### Crystals of space group P-4m2 compared by mean nearest-neighbour distance and maximum atomic spin moment

The table lists the mean nearest-neighbour distance and maximum atomic spin moment of 9 crystals of space group P-4m2, calculated with PBEsol in VASP.

```
crystal,mean nearest-neighbour distance (Å),max. spin moment of an atom (μB)
HfVO4,1.9751,1.0
Mn3In2Re3C2,2.1569,2.2
Mn4Co2SiGe,2.4125,2.7
Al2Co2CuRh,2.3853,1.6
K2MnCdCu2S4,2.6278,4.1
Gd2AuSn4,2.9465,6.8
Mn2Ni3Au3,2.6276,3.8
Mn2SeO,2.0792,3.7
Mn3Ga2Co3,2.5070,2.6
```

Gd2AuSn4 has the largest mean nearest-neighbour distance in the table (2.9465 Å), and HfVO4 has the smallest (1.9751 Å). As a rule, a larger mean nearest-neighbour distance goes with a larger maximum atomic spin moment in this table. Al2Co2CuRh runs against this: its mean nearest-neighbour distance is larger than that of Mn2SeO (2.3853 Å against 2.0792 Å), but its maximum atomic spin moment is smaller (1.6 μB against 3.7 μB).